Table of density of states near the Fermi level and work function for films with (100) faces

I ran LDA calculations in SIESTA on 11 films with (100) faces to get their density of states near the Fermi level and work function. The table gives the results. The geometries come from an earlier relaxation with r2SCAN.

```
crystal          crystal structure    film  DOS within 0.2 eV of the Fermi level (states/eV per atom)  work function (eV)
ZrIr2MoSi2(100)             Pmn2_1   5.7 Å                                                       0.76                4.46
Ba2Cu3O5(100)                 Cmmm   4.0 Å                                                       0.65                4.03
Ag2PdSn(100)                  Pmmn   9.4 Å                                                       0.39                4.84
Al2NiPt(100)                I4/mmm   8.3 Å                                                       0.36                4.80
PtRu3(100)                    Imm2   5.4 Å                                                       1.52                4.93
Hf2Al3(100)                   Fdd2   9.5 Å                                                       0.73                3.86
HfNbO4(100)                P-42_1m   4.8 Å                                                       0.42                3.92
GaIn2Te3(100)                 C2/m  19.2 Å                                                       0.42                4.51
SrAl4(100)                  I4/mmm   6.6 Å                                                       0.58                3.62
Ni4Pd(100)                    C2/m  10.8 Å                                                       1.81                4.83
BaMg2Ge2(100)               I4/mmm   6.9 Å                                                       0.47                3.12
```

As far as I can tell, the work function and the density of states near the Fermi level vary independently in this table. The highest density of states near the Fermi level here belongs to Ni4Pd(100), at 1.81 states/eV per atom. At the other end is Al2NiPt(100), with 0.36 states/eV per atom. I note that Ag2PdSn(100) and Ni4Pd(100) share nearly the same work function (4.84 eV, 4.83 eV) but differ clearly in density of states near the Fermi level (0.39 states/eV per atom, 1.81 states/eV per atom).